For 9 films with (100) faces that contain antimony, we calculated the minimum direct gap and surface energy with PBEsol, using Quantum ESPRESSO. The results are given below.

```
crystal	crystal structure	film	minimum direct gap (eV)	surface energy (J/m²)
NaZnSb(100)	P4/nmm	4.4 Å	0.5	0.41
Ga2InSbP2(100)	I-4m2	4.1 Å	0.8	0.54
Ga3Sb2As(100)	I-4m2	8.4 Å	0.4	0.57
Al5SbAs4(100)	I-4m2	4.1 Å	1.4	0.63
GaInSb2(100)	Pmn2_1	8.9 Å	1.2	0.40
Sb2PClO(100)	P4/nmm	7.8 Å	0.6	0.26
Ga2In3SbAs4(100)	Imm2	8.5 Å	0.7	0.52
SrCdSbF(100)	P4/nmm	4.4 Å	0.4	0.54
Ga3SbAs2(100)	C2	18.5 Å	0.6	0.60
```

In this table, the minimum direct gap and the surface energy vary largely independently of each other. The 4 crystals that contain arsenic have a mean surface energy of 0.58 J/m², compared with 0.43 J/m² for the others. The surface energy spans from 0.26 J/m² for Sb2PClO(100) to 0.63 J/m² for Al5SbAs4(100).